For 13 crystals that contain oxygen, the table gives the band gaps as calculated with LDA in FLEUR. Before these calculations, the structures were relaxed with r2SCAN. The mean atomic mass comes from the formula alone, not from the calculations.

```json
[
  {"crystal": "Ba2ZrTaO6 (Fm-3m)", "band gap (eV)": 0.00, "mean atomic mass (u)": 64.3},
  {"crystal": "NbVO4 (P-42_1m)", "band gap (eV)": 0.00, "mean atomic mass (u)": 34.6},
  {"crystal": "TiVO4 (I-4m2)", "band gap (eV)": 0.00, "mean atomic mass (u)": 27.1},
  {"crystal": "Ti2O (CdI2 type)", "band gap (eV)": 0.00, "mean atomic mass (u)": 37.2},
  {"crystal": "ZrRuPb2O6 (Fm-3m)", "band gap (eV)": 0.00, "mean atomic mass (u)": 70.3},
  {"crystal": "SnO2 (fluorite)", "band gap (eV)": 0.17, "mean atomic mass (u)": 50.2},
  {"crystal": "Al2CuAgO4 (P-6m2)", "band gap (eV)": 1.15, "mean atomic mass (u)": 36.2},
  {"crystal": "ZrMnO3 (R3c)", "band gap (eV)": 1.56, "mean atomic mass (u)": 38.8},
  {"crystal": "HfSi2GeO8 (Pm)", "band gap (eV)": 1.86, "mean atomic mass (u)": 36.3},
  {"crystal": "ZrSnPb2O6 (Fm-3m)", "band gap (eV)": 2.45, "mean atomic mass (u)": 72.0},
  {"crystal": "ZrHfGe2O8 (P2)", "band gap (eV)": 3.45, "mean atomic mass (u)": 45.2},
  {"crystal": "Sr2NbInO6 (Fm-3m)", "band gap (eV)": 3.65, "mean atomic mass (u)": 47.9},
  {"crystal": "BPO4 (I-4)", "band gap (eV)": 7.35, "mean atomic mass (u)": 17.6}
]
```

Sorting by the band gap does not give any clear pattern in the mean atomic mass. As a rule, LDA underestimates band gaps relative to measurement.